# Debye temperature, minimum optical phonon frequency and Poisson's ratio for crystals that contain zinc

Calculated values (MACE-MPA-0, MACE 0.3.16) of the Debye temperature, minimum optical phonon frequency and Poisson's ratio are tabulated for 10 crystals that contain zinc.

```
crystal,elastic Debye temperature (K),min. optical phonon at Γ (cm⁻¹),Poisson's ratio
Ca4ZnO5 (I4/m),566.6,-131.28,0.258
CaZnO2 (C2/m),483.0,-91.66,0.296
ZnHgSe2 (Cm),178.6,18.74,0.340
HfZn2SnO6 (P2_1/c),488.0,19.05,0.297
Mg3Zn4CdS8 (Pm),314.0,42.49,0.332
MgZnCd2O4 (Amm2),293.1,54.22,0.384
ZnSnSbP (Pmm2),218.4,58.03,0.338
Zn5Pt3 (Pmm2),233.2,59.92,0.372
ZnSn2PbO6 (R3),394.0,67.31,0.315
Mg6ZnCdO8 (C2/m),648.4,90.52,0.263
```

The Debye temperature and the Poisson's ratio tend to move in opposite directions. Against the tendency, the Poisson's ratio of MgZnCd2O4 is higher than that of ZnHgSe2 (0.384 against 0.340), although MgZnCd2O4 has the higher Debye temperature (293.1 K against 178.6 K). The highest Debye temperature in the table is found for Mg6ZnCdO8 (648.4 K), the lowest for ZnHgSe2 (178.6 K). Mean Debye temperature: 478.9 K for the 6 crystals that contain oxygen, 236.1 K for all others. Imaginary phonon frequencies are recorded in the table with a negative sign. Any such entry shows that the structure is not stable in this form.